Calculations with PBE in Quantum ESPRESSO give the formation energy and band gap of the 8 crystals of space group P6_3 listed in the table below.

| crystal | formation energy (eV/atom) | band gap (eV) |
|---|---|---|
| CsAlSiO4 | −2.761 | 4.7 |
| RbAlSiO4 | −2.754 | 4.6 |
| RbScSiO4 | −2.867 | 4.3 |
| AlTlSiO4 | −2.483 | 4.3 |
| RbGaSiO4 | −2.299 | 3.9 |
| InI3O9 | −0.570 | 3.4 |
| GaI3O9 | −0.598 | 3.3 |
| RbInSiO4 | −2.113 | 2.8 |

A higher formation energy mostly goes together with a smaller band gap in this table, although some crystals depart from this. InI3O9 is an exception: its formation energy is higher than that of RbInSiO4 (−0.570 eV/atom against −2.113 eV/atom), yet its band gap is larger, 3.4 eV against 2.8 eV.

The formation energy spans a range from −2.867 eV/atom for RbScSiO4 up to −0.570 eV/atom for InI3O9. Along the series RbAlSiO4 −2.754 eV/atom, RbGaSiO4 −2.299 eV/atom, RbInSiO4 −2.113 eV/atom, in which a single element moves down its group, the formation energy goes up with every step.